## Elastic constant C11, shear modulus and longitudinal speed of sound across a set of crystals that contain selenium

Here we look at 7 crystals that contain selenium. For each one, the elastic constant C11, shear modulus and longitudinal speed of sound were computed with PBE+D3(BJ), using the unnamed code, and the results are collected in the table.

\begin{tabular}{lrrr}
\hline
crystal & C11 (GPa) & shear modulus (GPa) & longitudinal speed of sound (km/s) \\
\hline
RuSe2 (Pa-3) & 335.14 & 100.42 & 5.910 \\
PtTeSe (P3m1) & 174.48 & 41.76 & 3.579 \\
CdSe (rock salt) & 124.43 & 31.12 & 3.961 \\
NaAsSe2 (R-3m) & 99.52 & 29.89 & 4.281 \\
NaBiSe2 (R-3m) & 81.68 & 24.23 & 3.415 \\
TeSe3 (P3\_121) & 36.78 & 16.06 & 2.962 \\
HgSe (zinc blende) & 56.74 & 12.47 & 2.871 \\
\hline
\end{tabular}

A crystal with a higher longitudinal speed of sound will, more often than not, also have a higher shear modulus. NaAsSe2 and PtTeSe run against this tendency. NaAsSe2 has the higher longitudinal speed of sound of the two (4.281 km/s and 3.579 km/s), while its shear modulus is lower (29.89 GPa and 41.76 GPa). Of all the crystals listed, RuSe2 has the highest longitudinal speed of sound and HgSe the lowest longitudinal speed of sound, with 5.910 km/s and 2.871 km/s.